## Degree of spin polarisation near the Fermi level and net spin moment per atom for a set of crystals of three elements

This table holds the degree of spin polarisation near the Fermi level and net spin moment per atom that I calculated for 16 crystals of three elements. The calculations were done with r2SCAN in VASP. The geometries had been relaxed with PBE before I ran these calculations.

| crystal | degree of spin polarisation (%) | net moment per atom (μB) |
|---|---|---|
| TiAl2Cu (Imm2) | 2.83 | 0.285 |
| Al2CoCu (P-6m2) | 18.63 | 0.196 |
| GdFePt (Imma) | 26.19 | 3.210 |
| TaNiO4 (Cmmm) | 26.48 | 0.185 |
| TiFeH2 (Pmma) | 32.52 | 0.492 |
| Co2NCl (P3m1) | 41.76 | 0.981 |
| CaMnSi (P4/nmm) | 44.23 | 0.811 |
| Fe5Co3Pt2 (P4/mmm) | 46.74 | 2.164 |
| NdSiGe (Imma) | 50.82 | 1.151 |
| InCo2Ni (I4/mmm) | 55.16 | 0.974 |
| Ni2PdPt (P4mm) | 61.76 | 0.525 |
| MnCoNi6 (C2/m) | 66.55 | 1.218 |
| Fe2Co7Pd (P3m1) | 67.02 | 1.845 |
| Hf2TiSe6 (Immm) | 70.86 | 0.066 |
| TaCrN2 (Pmm2) | 87.17 | 0.248 |
| LiIrF6 (R-3) | 100.00 | 0.250 |

Comparing the net spin moment per atom with the degree of spin polarisation near the Fermi level, I find no consistent pattern. The largest value of degree of spin polarisation near the Fermi level in this set, 100.00 %, is that of LiIrF6. The smallest, 2.83 %, is that of TiAl2Cu.